**Crystals of space group R-3c: calculated lattice parameter c, elastic constant C12 and mean nearest-neighbour distance**

Below are 11 crystals of space group R-3c with their lattice parameter c, elastic constant C12 and mean nearest-neighbour distance, as calculated using MACE 0.3.16 with MACE-MPA-0+D3(BJ).

```
crystal   c (Å)  C12 (GPa)  mean nearest-neighbour distance (Å)
Rb3AuO2  15.904      20.61                                 2.46
Y2O3     15.148     130.99                                 2.24
Lu2O3    14.781     142.20                                 2.17
ScInO3   14.044     190.40                                 2.07
LaAlO3   13.101     139.49                                 2.02
ZnSe3C   19.472      46.41                                 2.02
AlInO3   12.861     246.01                                 1.95
LiBiO3   14.295      87.20                                 1.95
ZnCS3    18.577      67.52                                 1.86
MgGeO3   14.417     105.45                                 1.80
MgSiO3   14.615      92.75                                 1.69
```

As a general tendency, a higher elastic constant C12 goes with a smaller lattice parameter c in this table. One exception: Y2O3 has the higher elastic constant C12 (130.99 GPa against 87.20 GPa for LiBiO3), yet its lattice parameter c (15.148 Å) is larger than that of LiBiO3 (14.295 Å). Of all entries, AlInO3 has the highest elastic constant C12 at 246.01 GPa, while Rb3AuO2 has the lowest at 20.61 GPa.